### Volume per atom, density and basal-plane phonon-limited hole mobility at 300 K for a set of crystals of space group P6_3/mmc

For 6 crystals of space group P6_3/mmc, the volume per atom, density and basal-plane phonon-limited hole mobility at 300 K were calculated with r2SCAN in VASP, and the results are collected in the table. The mobility also draws on other calculations: HSE06 bands from VASP, and GGA electron–phonon couplings from Quantum ESPRESSO. The mean atomic mass requires no calculation beyond the formula, so it is not a computed result.

<table>
<tr><th>crystal</th><th>mean atomic mass (u)</th><th>volume per atom (Å³)</th><th>density (g/cm³)</th><th>basal-plane phonon-limited hole mobility at 300 K (cm²/(V s))</th></tr>
<tr><td>ZnMoN2</td><td>47</td><td>9.82</td><td>8.0</td><td>69</td></tr>
<tr><td>YN</td><td>51</td><td>17.15</td><td>5.0</td><td>76</td></tr>
<tr><td>ScN</td><td>29</td><td>13.50</td><td>3.6</td><td>217</td></tr>
<tr><td>MgMoN2</td><td>37</td><td>9.65</td><td>6.4</td><td>651</td></tr>
<tr><td>CaMoN2</td><td>41</td><td>11.30</td><td>6.0</td><td>1075</td></tr>
<tr><td>C</td><td>12</td><td>5.67</td><td>3.5</td><td>6676</td></tr>
</table>

Crystals with a higher mean atomic mass tend to have a lower basal-plane phonon-limited hole mobility at 300 K. CaMoN2 and ScN go against this tendency. The mean atomic mass of CaMoN2 is higher (41 u against 29 u), while its basal-plane phonon-limited hole mobility at 300 K is higher: 1075 cm²/(V s) against 217 cm²/(V s). Of the crystals in the table, C has the highest basal-plane phonon-limited hole mobility at 300 K at 6676 cm²/(V s), and ZnMoN2 has the lowest, at 69 cm²/(V s).